# Films with (110) faces that contain germanium: surface energy and work function

Listed below are 14 films with (110) faces that contain germanium together with their surface energy and work function, each obtained from a PBEsol calculation in Quantum ESPRESSO.

| crystal | crystal structure | film | surface energy (J/m²) | work function (eV) |
|---|---|---|---|---|
| BeCoNiGe(110) | F-43m | 3.9 Å | 1.78 | 4.800 |
| FeCo2Ge(110) | Heusler | 8.0 Å | 1.90 | 4.840 |
| WSiGe(110) | I4mm | 11.5 Å | 2.25 | 4.415 |
| Si4GeC(110) | P-1 | 9.2 Å | 1.90 | 4.586 |
| Mn2IrGe(110) | F-43m | 6.2 Å | 2.10 | 4.667 |
| ZnCoRuGe(110) | F-43m | 4.1 Å | 1.87 | 4.817 |
| PdPtSiGe(110) | Pmc2_1 | 9.3 Å | 1.19 | 4.832 |
| ScTaGe4(110) | F222 | 8.8 Å | 1.59 | 4.197 |
| Co2NiGe(110) | Heusler | 4.0 Å | 1.95 | 4.769 |
| RuGe(110) | CsCl type | 6.4 Å | 1.61 | 4.865 |
| TiNbGe4(110) | F222 | 4.3 Å | 1.50 | 4.427 |
| NiGe(110) | Pnma | 5.8 Å | 1.75 | 4.560 |
| TiNbSi2Ge2(110) | F222 | 8.5 Å | 2.31 | 4.192 |
| ScVGe4(110) | F222 | 6.5 Å | 1.37 | 4.176 |

There is no evident trend linking the work function to the surface energy across these entries. At 4.865 eV, the work function of RuGe(110) exceeds that of every other entry, and at 4.176 eV, the work function of ScVGe4(110) is below all the rest. The 4 crystals that contain cobalt have a mean work function of 4.806 eV, against 4.492 eV for the rest.